The table lists the substitution energy, change in volume per atom and distance to the site's neighbours of 10 point defects in crystals that contain germanium, calculated with PBEsol in GPAW.

```
crystal     crystal structure                                                             defect  substitution energy (eV)  change in volume (%)  mean distance to neighbours (Å)
CsGeBr3                   R3m                                         Ag-doped, cell of 35 atoms                       0.9                -2.869                             2.77
Sr2Ca2SiGe             Pmn2_1                                         Sc-doped, cell of 24 atoms                       0.3                -1.789                             2.83
Ge2TeS                     Cm                                          C-doped, cell of 32 atoms                       3.8                -1.532                             2.81
Si2GeSn                 P-4m2  Sb-doped, +2% biaxial strain in the (001) plane, cell of 32 atoms                       0.6                -0.256                             2.61
Ge4TeSe3                  R3m                                         Bi-doped, cell of 32 atoms                       1.0                 0.036                             2.87
Si2Ge3C                  P3m1                                         As-doped, cell of 24 atoms                       0.1                 0.281                             2.41
Si4Ge3                   Imm2                                         As-doped, cell of 28 atoms                       0.5                 0.306                             2.44
SiGeO4                   Cmmm                                          N-doped, cell of 24 atoms                       4.5                 0.778                             1.87
Ge5SnN8                  R-3m                                          O-doped, cell of 28 atoms                      -1.5                 1.413                             2.11
Si3Ge2                   Imm2                                         Mg-doped, cell of 30 atoms                       1.8                 1.790                             2.56
```

The largest change in volume per atom belongs to Mg-doped Si3Ge2, at 1.790 %, and the smallest change in volume per atom to Ag-doped CsGeBr3, at -2.869 %. Where the change in volume per atom is larger, the distance to the site's neighbours tends to be smaller. Bi-doped Ge4TeSe3 breaks this tendency: its change in volume per atom is larger than that of Ag-doped CsGeBr3 (0.036 % against -2.869 %), yet its distance to the site's neighbours is larger (2.87 Å against 2.77 Å). Neutral defects only, with energies for exchange of atoms with the pure elements.